**Calculated density and band gap of crystals that contain oxygen**

For 10 crystals that contain oxygen, we collect here the density and band gap as obtained from HSE06 calculations carried out in the unnamed code. Unlike the other columns, the mean atomic mass is fixed by the formula and needs no calculation.

```
crystal     structure  density (g/cm³)  mean atomic mass (u)  band gap (eV)
CdHgO2         P4/mmm            10.48                 86.25            0.0
La2YO2         I4/mmm             4.51                 79.74            0.0
CoPtO2           R-3m            11.69                 71.50            0.0
Ba3GaO          Pm-3m             5.13                 99.54            0.0
BaSr3Sb2O        I4mm             4.89                 94.24            1.4
MgNiO3            R-3             4.72                 26.20            3.2
Ba2ZrSnO6      P4/mmm             6.71                 58.06            4.0
TeO2       P2_12_12_1             5.37                 53.20            4.2
NiO              R-3m             6.82                 37.35            4.5
LaLuAl2O6      P4/mmm             7.50                 46.38            4.7
```

The mean atomic mass and the band gap broadly move in opposite directions: where the mean atomic mass is higher, the band gap is usually smaller. An example of an exception is provided by BaSr3Sb2O and CoPtO2. The mean atomic mass is higher for BaSr3Sb2O (94.24 u) than for CoPtO2 (71.50 u), but the band gap is larger for BaSr3Sb2O, at 1.4 eV against 0.0 eV. These results do not establish that each crystal can actually be made. Some of the structures considered exist only on paper.